Calculations with HISS in the unnamed plane-wave code yield the distance to the site's neighbours, density of states near the Fermi level and change in volume per atom for 8 point defects in crystals that contain palladium. These values make up the table.

```
crystal    crystal structure                      defect  mean distance to neighbours (Å)  DOS within 0.4 eV of the Fermi level (states/eV per atom)  change in volume (%)
AgPd2Sn               P4/mmm  Au-doped, cell of 32 atoms                            2.862                                                        0.4                  0.57
PdPt2                 I4/mmm  Ga-doped, cell of 27 atoms                            2.728                                                        0.9                 -0.33
Ti3Pd5                P4/mmm  Hf-doped, cell of 32 atoms                            2.953                                                        0.4                  1.12
BaZnPdSb2             P4/nmm  Bi-doped, cell of 30 atoms                            2.839                                                        0.2                  0.67
AlPd                   P2_13  Ni-doped, cell of 32 atoms                            2.732                                                        0.2                 -0.99
Pd                       fcc                    12.5% Re                            2.759                                                        0.6                 -0.24
CuPd2Sn               P4/mmm                      25% Pb                            2.836                                                        0.3                  1.41
PdTe2              CdI2 type  Pt-doped, cell of 27 atoms                            2.670                                                        0.3                  0.41
```

The change in volume per atom is largest for CuPd2Sn with 25% Pb (1.41 %). It is smallest for Ni-doped AlPd (-0.99 %). On the whole, the crystals with the larger change in volume per atom are also those with the larger distance to the site's neighbours. One exception is CuPd2Sn with 25% Pb. Its change in volume per atom of 1.41 % exceeds the 0.57 % of Au-doped AgPd2Sn, but its distance to the site's neighbours (2.836 Å) is smaller than that of Au-doped AgPd2Sn (2.862 Å).